**Calculated volume per atom and density of crystals that contain selenium**

Listed below are the calculated volume per atom and density of 13 crystals that contain selenium. All values come from LDA calculations carried out in VASP. These calculations say nothing about whether each crystal can be made. Some of them exist only on paper.

```
crystal       structure  volume per atom (Å³)  density (g/cm³)
Cs2YAsSe          P-6m2                  39.6              4.3
Cu2SeBr2           Pmmm                  25.1              4.8
Cu2Se             Pn-3m                  22.0              5.2
Cd8Se3S5             Pm                  25.2              5.3
Sc2GeTe2Se2       I-4m2                  24.5              5.6
Zn2CdSe3           P3m1                  23.5              5.7
In2TeSe             R3m                  30.8              5.9
TiSnSe4            P2/m                  22.6              5.9
GaInSe2          I4/mcm                  23.6              6.0
HfSnSe4            P2/m                  24.3              7.0
Sn2Pb2TeSeS2     P4/mmm                  26.8              7.2
CdHg3Se4          P-43m                  28.0              7.6
Nb2W2Se7S          P3m1                  19.9              7.9
```

The highest density in the table belongs to Nb2W2Se7S, at 7.9 g/cm³, and the lowest to Cs2YAsSe, at 4.3 g/cm³. In this set of crystals, the density does not follow the volume per atom in any recognizable way. Dividing the mean atomic mass, in u, by the volume per atom, in Å³, and multiplying by 1.6605 yields the density in g/cm³. Among the crystals listed, 3 contain sulfur. Their mean density is 6.8 g/cm³, compared with 5.8 g/cm³ for the rest.